The table lists 16 films with (010) faces that contain antimony with their surface energy and mean nearest-neighbour distance. All values were calculated with PET-MAD-S 1.6 in UPET 0.3.1.

```
crystal            crystal structure    film  surface energy (J/m²)  mean nearest-neighbour distance (Å)
AlGaIn3Sb3N2(010)                 Cm   8.0 Å                   0.29                               2.2164
CuSbS2(010)                     Pnma   9.6 Å                   0.34                               2.2902
Ga5SbAs2P2(010)                   Cm   6.0 Å                   0.72                               2.3964
AlGaInBSb4(010)                   Cm   8.5 Å                   0.42                               2.4845
GaIn2SbAs2(010)                 Imm2  19.3 Å                   0.59                               2.5555
RuSb2(010)                      Pnnm   6.7 Å                   1.20                               2.5807
In3SbP2(010)                    Imm2   6.4 Å                   0.74                               2.5863
AlIn4Sb3As2(010)                  Cm   8.9 Å                   0.52                               2.6206
AlGa2Sb3(010)                   Imm2  13.0 Å                   0.55                               2.6480
Ga2InSb3(010)                   Imm2   6.7 Å                   0.55                               2.6724
SrZrGaSb(010)                   Amm2   6.3 Å                   0.99                               2.7961
InAu2Sb(010)                  P2_1/m   8.6 Å                   0.34                               2.7987
Sn2Sb2Te5(010)                    Cm   6.2 Å                   0.11                               2.8527
BiSb(010)                     P2_1/m  11.2 Å                   0.55                               2.8825
CaAgSb(010)                     Pnma   6.8 Å                   0.83                               2.9181
Sr2MgSb2(010)                 Cmc2_1   8.8 Å                   0.66                               3.0071
```

Sr2MgSb2(010) has the largest mean nearest-neighbour distance in the table, 3.0071 Å. AlGaIn3Sb3N2(010) has the smallest, 2.2164 Å. For these crystals, the surface energy and the mean nearest-neighbour distance do not seem to be related.